### Crystals of space group P-6m2 and their calculated density of states near the Fermi level, c-axis Drude plasma energy and electron mean free path at 300 K

The following table reports calculated density of states near the Fermi level, c-axis Drude plasma energy and electron mean free path at 300 K for 10 crystals of space group P-6m2. The calculations were made with r2SCAN, and the unnamed code was used throughout.

| crystal | DOS within 0.2 eV of the Fermi level (states/eV per atom) | c-axis Drude plasma energy (eV) | electron mean free path at 300 K (nm) |
|---|---|---|---|
| InAu2Sb | 0.324 | 5.70 | 9 |
| CuRu5 | 0.822 | 4.82 | 6 |
| SrCdSi | 0.353 | 2.06 | 5 |
| W2SiB | 0.554 | 5.61 | 3 |
| W2P3 | 0.228 | 1.64 | 7 |
| ZrTaN2 | 0.358 | 5.72 | 5 |
| Nb2MoCN2 | 0.291 | 1.06 | 7 |
| SrAlSi | 0.386 | 3.25 | 4 |
| HfTiN2 | 0.273 | 5.64 | 7 |
| Pd3Pt | 2.041 | 5.12 | 4 |

In general, a higher density of states near the Fermi level is accompanied by a shorter electron mean free path at 300 K, though the relation is not strict. Compare InAu2Sb and W2P3: the density of states near the Fermi level is higher for InAu2Sb (0.324 states/eV per atom against 0.228 states/eV per atom), whereas the electron mean free path at 300 K of InAu2Sb is longer (9 nm against 7 nm). This does not follow the tendency. The same irregularity appears in the comparison of CuRu5 with SrAlSi. Here the density of states near the Fermi level of CuRu5 (0.822 states/eV per atom) is higher than that of SrAlSi (0.386 states/eV per atom), and yet the electron mean free path at 300 K of CuRu5 is longer, 6 nm against 4 nm.